Crystals of space group Pa-3: transverse speed of sound and elastic constant C44

The table lists the transverse speed of sound and elastic constant C44 of 16 crystals of space group Pa-3. All values were calculated with PET-OMAD-S in UPET.

| crystal | transverse speed of sound (km/s) | C44 (GPa) |
|---|---|---|
| SiO2 | 7.0 | 212.1 |
| SnO2 | 3.7 | 108.3 |
| FeS2 | 4.9 | 103.9 |
| OsSe2 | 3.0 | 84.2 |
| SiP2 | 4.7 | 73.5 |
| PtAs2 | 2.7 | 65.0 |
| SiAs2 | 3.1 | 58.3 |
| PtSb2 | 2.2 | 47.2 |
| PdAs2 | 2.6 | 46.0 |
| NiAs2 | 2.7 | 44.9 |
| RhSe2 | 2.5 | 44.2 |
| RhTe2 | 2.3 | 44.0 |
| AlAs | 3.1 | 40.5 |
| GaAs | 2.6 | 39.4 |
| CuSe2 | 1.9 | 28.6 |
| PtBi2 | 1.4 | 26.9 |

The transverse speed of sound is highest for SiO2, at 7.0 km/s. It is lowest for PtBi2, at 1.4 km/s. The elastic constant C44 tends to follow the transverse speed of sound. When the transverse speed of sound is higher, the elastic constant C44 is mostly higher. An exception is AlAs. Its transverse speed of sound of 3.1 km/s is higher than the 2.2 km/s of PtSb2. Its elastic constant C44 of 40.5 GPa is lower than the 47.2 GPa of PtSb2.